Here 9 crystals of space group P2_1 that contain nickel are set out with their lattice parameter c and lattice parameter b. None of these figures is measured: each was computed with PBEsol in GPAW.

| crystal | c (Å) | b (Å) |
|---|---|---|
| InNi2Sb | 5.226 | 5.08 |
| NiRuGe2 | 4.740 | 4.76 |
| Al2NiPt | 4.738 | 4.77 |
| NiRuSiGe | 4.634 | 4.72 |
| Ni2SiGe | 4.603 | 4.53 |
| Al2CoNi | 4.577 | 4.57 |
| NiRuSi2 | 4.566 | 4.61 |
| CoNiSiGe | 4.524 | 4.53 |
| CoNiSi2 | 4.433 | 4.43 |

The lattice parameter b and the lattice parameter c broadly rise together: the crystals with a larger lattice parameter b are, for the most part, those with a larger lattice parameter c. This does not hold for every pair. Although the lattice parameter b of NiRuSi2 (4.61 Å) is larger than that of Ni2SiGe (4.53 Å), the lattice parameter c of NiRuSi2 is smaller: 4.566 Å against 4.603 Å. Of all the crystals listed, InNi2Sb has the largest lattice parameter b (5.08 Å) and CoNiSi2 the smallest (4.43 Å). The 3 crystals that contain cobalt have a mean lattice parameter b of 4.51 Å, while the others average 4.75 Å.